### Crystals that contain strontium: formation energy and Debye temperature

Here we compare 19 crystals that contain strontium by their formation energy and Debye temperature. Every value comes from a SevenNet-0 calculation in SevenNet 0.13.0.

```
crystal	formation energy (eV/atom)	elastic Debye temperature (K)
Sr4TaNbAl2O12 (I4/mmm)	-2.997	592
SrCl2 (fluorite)	-2.579	244
Sr4Sb2O (I4/mmm)	-1.587	195
BaSr3In4O10 (P1)	-2.132	351
SrMgO4 (P2_1/c)	-1.719	347
Sr2TiTaO6 (Fm-3m)	-3.087	497
Sr3MgO4 (P4/mmm)	-2.590	448
Sr2ZrPbO6 (C2/m)	-2.505	408
SrHf2PbO6 (Fm-3m)	-2.993	437
BaSr2Nb3O9 (P-3m1)	-2.795	480
BaSrHfTiO6 (Cm)	-3.280	469
Sr2SnPbO6 (P4mm)	-1.927	382
Sr2HfTiO6 (Fm-3m)	-3.288	543
BaSrTiPbO6 (Pmm2)	-2.417	380
SrZnSi2O6 (C2/c)	-2.644	503
SrNb2PbO6 (P4/mmm)	-2.389	407
SrPb2F6 (P-3m1)	-2.887	258
BaSrHfTiO6 (F-43m)	-3.275	521
Sr5CaGeSnO2 (Amm2)	-1.514	251
```

Crystals with a higher formation energy mostly have a lower Debye temperature. With a formation energy of -2.505 eV/atom, Sr2ZrPbO6 outranks SrPb2F6 at -2.887 eV/atom. Its Debye temperature, however, comes out higher: 408 K for Sr2ZrPbO6 against 258 K for SrPb2F6. The highest formation energy belongs to Sr5CaGeSnO2 (-1.514 eV/atom) and the lowest to Sr2HfTiO6 (-3.288 eV/atom). Calculations like these say nothing about whether each crystal can be made, and some of the crystals are purely theoretical.